# Crystals that contain titanium: elastic constant C44, maximum zone-centre phonon frequency without LO shift, minimum optical phonon frequency and volume per atom

The table below lists 9 crystals that contain titanium with their elastic constant C44, maximum zone-centre phonon frequency without LO shift, minimum optical phonon frequency and volume per atom, all of them calculated with MACE-MPA-0 in MACE 0.3.16.

\begin{tabular}{lrrrrr}
\hline
crystal & structure & C44 (GPa) & max. phonon at Γ, no LO shift (cm⁻¹) & min. optical phonon at Γ (cm⁻¹) & volume per atom (Å³) \\
\hline
Ti12TlCd2Sn & P-6m2 & 32.99 & 191 & 64.7 & 18.0 \\
TiCu2 & P6/mmm & 28.73 & 231 & 44.5 & 13.6 \\
TiFeNiPt & P4mm & 74.50 & 240 & 125.2 & 13.7 \\
TiAl & P4/mmm & 117.36 & 273 & 227.3 & 16.1 \\
Ti2AlGa & P4/mmm & 112.30 & 285 & 142.7 & 15.9 \\
ZrTiCN & P4/mmm & 145.24 & 509 & 185.3 & 11.3 \\
TiTaNb2C3 & R3m & 5.51 & 637 & 83.6 & 12.3 \\
Ca2TiGeO6 & R3 & 50.47 & 668 & 163.7 & 12.2 \\
Ti3AlN4 & R-3m & 154.37 & 713 & 127.8 & 9.3 \\
\hline
\end{tabular}

Of all the crystals here, the maximum zone-centre phonon frequency without LO shift is highest for Ti3AlN4 (713 cm⁻¹) and lowest for Ti12TlCd2Sn (191 cm⁻¹). If you sort by volume per atom, the maximum zone-centre phonon frequencies without LO shift tend to drop as you go, so a larger volume per atom mostly goes with a lower maximum zone-centre phonon frequency without LO shift. An exception is TiAl: its volume per atom is larger than that of TiCu2 (16.1 Å³ against 13.6 Å³), yet its maximum zone-centre phonon frequency without LO shift is higher (273 cm⁻¹ against 231 cm⁻¹).